Crystals of space group C2/m and their shear modulus, mean nearest-neighbour distance, minimum optical phonon frequency and density

Here we have 11 crystals of space group C2/m, and for each one the table lists the shear modulus, mean nearest-neighbour distance, minimum optical phonon frequency and density, which we calculated with EAM in LAMMPS.

```
crystal      shear modulus (GPa)  mean nearest-neighbour distance (Å)  min. optical phonon at Γ (cm⁻¹)  density (g/cm³)
Fe3Ni2Pd                   44.62                               2.5125                               86            9.018
CoNiCu                     70.33                               2.4920                              109            8.906
Fe2CoNi3Pd2                52.37                               2.5883                               74            9.421
Ti2CuMo9                   99.34                               2.6982                              120            8.999
Co2Cu                      61.81                               2.4954                              121            8.847
Ta2WMo2                   103.69                               2.7525                               91           14.842
Au3Pd2                     34.76                               2.8178                               66           16.615
CoNi2Cu                    75.62                               2.4963                              134            8.914
AgAu4                      30.30                               2.8505                               59           17.630
Fe3Pd                      44.57                               2.5530                               80            9.021
FeNi4Pd2                   45.72                               2.5126                               90            9.736
```

Among these crystals, Ta2WMo2 has the highest shear modulus, 103.69 GPa, while AgAu4 has the lowest, 30.30 GPa. If you sort by minimum optical phonon frequency, you'll see that the shear modulus mostly goes up along with it, so a higher minimum optical phonon frequency tends to come with a higher shear modulus.

Not every crystal fits, though. Co2Cu has a minimum optical phonon frequency of 121 cm⁻¹ against 91 cm⁻¹ for Ta2WMo2, but its shear modulus, at 61.81 GPa, is lower than the 103.69 GPa of Ta2WMo2. Take the 5 crystals that contain palladium. Their mean shear modulus is 44.41 GPa. For the remaining crystals it's 73.52 GPa.